**Computed electronic permittivity, minimum optical phonon frequency, static permittivity and band gap for crystals of space group R-3m that contain oxygen**

The values in the table below are the electronic permittivity, minimum optical phonon frequency, static permittivity and band gap of 6 crystals of space group R-3m that contain oxygen, calculated with LDA using VASP.

```
crystal     electronic relative permittivity  min. optical phonon at Γ (cm⁻¹)  static relative permittivity  band gap (eV)
BaSrO2                                  4.21                               83                         29.73           2.29
RbLaO2                                  3.87                               66                         17.78           3.17
AlCuO2                                  5.60                              156                          9.29           2.16
K2CdSe2O6                               3.34                              -60                          9.13           3.98
Cs2CdSe2O6                              3.55                               69                          8.07           3.89
Rb2CdSe2O6                              3.38                               48                          8.06           4.00
```

The electronic permittivity tends to move opposite to the band gap, in the sense that crystals whose band gap is larger mostly have a lower electronic permittivity. Rb2CdSe2O6 and K2CdSe2O6 go against the trend. With a band gap of 4.00 eV, Rb2CdSe2O6 lies above K2CdSe2O6 at 3.98 eV, while its electronic permittivity is higher, at 3.38 against 3.34. The series K2CdSe2O6 3.98 eV, Rb2CdSe2O6 4.00 eV, Cs2CdSe2O6 3.89 eV, in which a single element is replaced by the next one down its group, shows the band gap going up at some steps and down at others. The band gap ranges from 2.16 eV for AlCuO2 up to 4.00 eV for Rb2CdSe2O6.

Keep in mind that LDA usually gives band gaps smaller than those measured. In the phonon table, any negative frequency should be read as an imaginary one. Where one appears, the structure is not stable in this form.